Listed below are 17 films with (010) faces with their ionisation energy and electron affinity, all calculated in CP2K 2026.2 with PBE+D3. Structural relaxation preceded these calculations and used PBEsol.

```
crystal          crystal structure                    film  ionisation energy (eV)  electron affinity (eV)
SiGe2Sn(010)                  Fmm2         4.9 Å, H-capped                    5.05                     3.7
MgZnO2(010)                     Cm                   6.5 Å                    5.77                     3.7
KHS(010)                    P2_1/m                   9.7 Å                    4.91                     1.8
Si6As2N4O3(010)                  –  8 Å, As at the surface                    4.81                     4.0
Si6P2N4O3(010)                   –   8 Å, P at the surface                    5.48                     4.1
Cd2SnO4(010)                  Pbam                   5.0 Å                    5.67                     4.7
Ge2SiN4(010)                P2_1/m                   7.6 Å                    5.91                     4.9
CsPbBr3(010)                  Pnma                   6.8 Å                    5.76                     2.3
Hg6Te5Se(010)                   Cm                  20.5 Å                    4.73                     4.7
MgZn3O4(010)                    Cm                   8.1 Å                    5.86                     4.1
SnO2(010)                     Pbca                   9.7 Å                    8.24                     6.7
Li2Ga2Se3S(010)                 Cm                   9.8 Å                    5.46                     4.4
CdAs(010)                     Pbca                  11.7 Å                    4.50                     4.0
Al2GaIn3N6(010)                 Cm                  14.9 Å                    5.11                     4.3
InAlN2(010)                 Pna2_1                  13.3 Å                    5.58                     4.2
GaAlN2(010)                     Cm                   4.7 Å                    5.46                     3.8
Ge7C(010)                       Cm                   7.6 Å                    4.63                     4.5
```

Across these crystals, the ionisation energy gives no clear guide to the electron affinity. The ionisation energy hardly separates Cd2SnO4(010) from CsPbBr3(010) (5.67 eV against 5.76 eV), while the electron affinity does (4.7 eV against 2.3 eV).